Films with (001) faces and their mean nearest-neighbour distance, work function, density of states near the Fermi level and surface energy

So what we're looking at is mean nearest-neighbour distance, work function, density of states near the Fermi level and surface energy for 16 films with (001) faces, all calculated with PBEsol in GPAW.

```
crystal        crystal structure    film  mean nearest-neighbour distance (Å)  work function (eV)  DOS within 0.2 eV of the Fermi level (states/eV per atom)  surface energy (J/m²)
ScB12(001)                 Fm-3m   3.7 Å                                 1.73                5.91                                                       0.39                   3.92
TiTa2C3(001)              I4/mmm  13.2 Å                                 2.13                3.66                                                       0.32                   1.61
Ba2IrO4(001)              I4/mmm  13.2 Å                                 2.21                2.01                                                       0.52                   0.45
ZrHf2C3(001)                Immm   9.8 Å                                 2.22                3.58                                                       0.33                   3.88
CoNiSiGe(001)               P2_1   4.5 Å                                 2.33                4.68                                                       0.62                   1.21
NiRuSiGe(001)               P2_1  13.9 Å                                 2.36                4.34                                                       0.46                   2.25
TiSi(001)                   Pnma   9.9 Å                                 2.45                4.14                                                       0.84                   2.68
PtGe2(001)                  Pnnm   4.4 Å                                 2.46                4.83                                                       0.48                   1.19
PdGe(001)                   Pnma  12.4 Å                                 2.48                4.53                                                       0.40                   1.44
PtAs2(001)                  C2/m  11.0 Å                                 2.49                4.67                                                       0.42                   0.83
WSiGe(001)                  Cmcm  11.5 Å                                 2.56                4.43                                                       0.63                   2.22
Mo(001)                      bcc  11.0 Å                                 2.65                4.02                                                       0.95                   3.61
ZrGe(001)              rock salt   5.4 Å                                 2.74                4.41                                                       0.42                   1.14
YP(001)                rock salt  14.0 Å                                 2.77                4.13                                                       0.10                   0.85
Ta(001)                      bcc   6.6 Å                                 2.77                3.95                                                       1.28                   3.04
Li(001)                      fcc  15.1 Å                                 3.05                3.18                                                       0.52                   0.52
```

Among these crystals, ScB12(001) has the largest work function, 5.91 eV, while Ba2IrO4(001) has the smallest, 2.01 eV. Work function and mean nearest-neighbour distance don't seem to be connected in any clear way for these crystals.